# Films that contain scandium and their calculated minimum direct gap and ionisation energy

Collected here are the minimum direct gap and ionisation energy of 6 films that contain scandium. None of the values is taken from experiment, since each was obtained in a PBEsol calculation with SIESTA 5.4.2. The structures used here were not relaxed in the present calculations but had previously been relaxed with LDA.

\begin{tabular}{lrrrr}
\hline
crystal & crystal structure & film & minimum direct gap (eV) & ionisation energy (eV) \\
\hline
Y2ScInN4(11-20) & R-3m & 8.3 Å & 0.65 & 3.1 \\
LaYSc2O6(010) & Cm & 3.4 Å & 3.12 & 4.9 \\
ScInO3(0001) & R-3 & 14.2 Å & 3.13 & 6.2 \\
Sc2GeTe3Se(010) & Imm2 & 8.6 Å & 0.66 & 4.3 \\
Sc2Ga5In3N10(11-20) & – & 8 Å, Sc at the surface & 1.57 & 4.1 \\
KScO2(11-20) & R-3m & 7.9 Å & 3.11 & 3.5 \\
\hline
\end{tabular}

The minimum direct gap of ScInO3(0001), 3.13 eV, is the largest in the set, whereas that of Y2ScInN4(11-20), 0.65 eV, is the smallest. On the whole, the minimum direct gap is larger where the ionisation energy is higher, even if not every pair of crystals follows this pattern.

One pair that departs from this trend is Sc2GeTe3Se(010) and KScO2(11-20). Although the ionisation energy of Sc2GeTe3Se(010) is higher (4.3 eV compared with 3.5 eV), its minimum direct gap of 0.66 eV is smaller than the 3.11 eV found for KScO2(11-20). For the 3 crystals that contain oxygen, the mean minimum direct gap is 3.12 eV, and for all other crystals in the table it is 0.96 eV.